**Calculated defect formation energy and maximum gap near the Fermi level for point defects in crystals that contain indium**

Listed here are 19 point defects in crystals that contain indium with their defect formation energy and maximum gap near the Fermi level, as calculated with LDA in VASP 6.6.1.

| crystal | crystal structure | defect | defect formation energy (eV) | max. gap near the Fermi level (eV) |
|---|---|---|---|---|
| AlInO3 | R32 | Al-on-In antisite, cell of 40 atoms | -3.6 | 2.66 |
| AlGaIn4N6 | P3m1 | Ga-on-In antisite (site 4 of 4), cell of 36 atoms | -1.3 | 0.42 |
| YInCdO4 | R3m | O interstitial, cell of 29 atoms | 0.0 | 1.08 |
| GaIn3N4 | P6_3mc | O interstitial, cell of 33 atoms | 0.7 | 0.20 |
| MgGaInO4 | R3m | In-on-Ga antisite, cell of 28 atoms | 1.5 | 2.11 |
| Al2InSb2As | I-4m2 | Sb-on-Al antisite, cell of 30 atoms | 1.5 | 0.35 |
| GaIn2N3 | P3m1 | N vacancy (site 1 of 6), cell of 35 atoms | 1.8 | 0.57 |
| InP | zinc blende | P-on-In antisite, cell of 32 atoms | 1.9 | 0.36 |
| Ga2InAs3 | Imm2 | As vacancy (next to 2 Ga and 2 In), cell of 29 atoms | 2.4 | 0.41 |
| Sc3InN4 | Pmmm | N vacancy (site 2 of 3), cell of 31 atoms | 2.7 | 0.24 |
| AlInAsP | Pmm2 | Al interstitial, cell of 33 atoms | 3.2 | 0.30 |
| ZnIn2S4 | – | In vacancy (4-fold site), sheet, cell of 27 atoms | 3.3 | 1.74 |
| GaInP2 | P3m1 | In vacancy (site 1 of 2), cell of 31 atoms | 3.7 | 0.51 |
| AlIn6P7 | I-4m2 | In vacancy (site 2 of 3), cell of 27 atoms | 4.3 | 0.68 |
| Al2InN3 | Cm | N vacancy (site 3 of 6), cell of 35 atoms | 4.9 | 2.21 |
| Al3InN4 | Pm-3m | Al vacancy, cell of 31 atoms | 5.4 | 2.45 |
| AlGaIn2O6 | P-6m2 | O vacancy (next to 3 Al), cell of 29 atoms | 6.8 | 0.99 |
| AlGaIn2N4 | Pm | In interstitial, cell of 33 atoms | 7.4 | 0.67 |
| ScZnInO4 | R3m | Sc vacancy, cell of 27 atoms | 12.7 | 1.82 |

Between defect formation energy and maximum gap near the Fermi level there is no evident link in these data. I find the highest defect formation energy for the Sc vacancy in ScZnInO4 and the lowest for the Al-on-In antisite in AlInO3, at 12.7 eV and -3.6 eV respectively.

The defects are neutral, and their energies are for atoms exchanged with the pure elements.